### Calculated values of Drude plasma energy, product of resistivity and mean free path and volume per atom for crystals that contain molybdenum

Using Quantum ESPRESSO with PBEsol, the Drude plasma energy, product of resistivity and mean free path and volume per atom were calculated for 6 crystals that contain molybdenum, and the table below presents them side by side.

```
crystal  structure  Drude plasma energy (eV)  resistivity × mean free path (×10⁻¹⁶ Ω m²)  volume per atom (Å³)
HfMoC         P3m1                      2.44                                      18.557                13.802
TaMoN2       P-6m2                      5.41                                       8.729                10.271
TaW2Mo        P4mm                      7.29                                       8.551                15.971
TaMo2    CdI2 type                      7.66                                       7.443                16.004
MoB           Cmcm                      6.86                                       7.079                10.147
Ta3Mo        Fm-3m                      8.46                                       4.915                16.968
```

Ta3Mo stands out with a volume per atom of 16.968 Å³, the largest in the table, while the volume per atom of MoB, at 10.147 Å³, is the smallest. Crystals with a higher Drude plasma energy tend to have a larger volume per atom as well, although this is a tendency rather than a strict rule. A counterexample is provided by MoB, whose Drude plasma energy of 6.86 eV is higher than the 2.44 eV of HfMoC, while its volume per atom (10.147 Å³) is nevertheless smaller than the 13.802 Å³ of HfMoC.